We report the Young's modulus and Debye temperature of 10 crystals of space group Pm-3m. All values were computed with PBEsol in VASP 6.6.1.

| crystal | Young's modulus (GPa) | elastic Debye temperature (K) |
|---|---|---|
| CsNa3I4 | 16.2 | 126.96 |
| La3PbTe4 | 58.2 | 182.54 |
| Sr4TeSe3 | 66.3 | 249.24 |
| S | 52.9 | 319.27 |
| La3YS4 | 115.2 | 327.18 |
| Ca3PCl3 | 70.8 | 388.29 |
| Mn3InC | 303.8 | 554.53 |
| ZnFe3C | 305.8 | 591.88 |
| TiNb3H8 | 197.9 | 593.71 |
| Sc3AlN4 | 403.0 | 941.19 |

A higher Young's modulus usually goes with a higher Debye temperature in this set. Compare La3PbTe4 with S. The Young's modulus is higher for La3PbTe4 (58.2 GPa against 52.9 GPa). The Debye temperature is lower for La3PbTe4 (182.54 K against 319.27 K). The Young's modulus reaches its maximum of 403.0 GPa for Sc3AlN4. Its minimum, 16.2 GPa, belongs to CsNa3I4.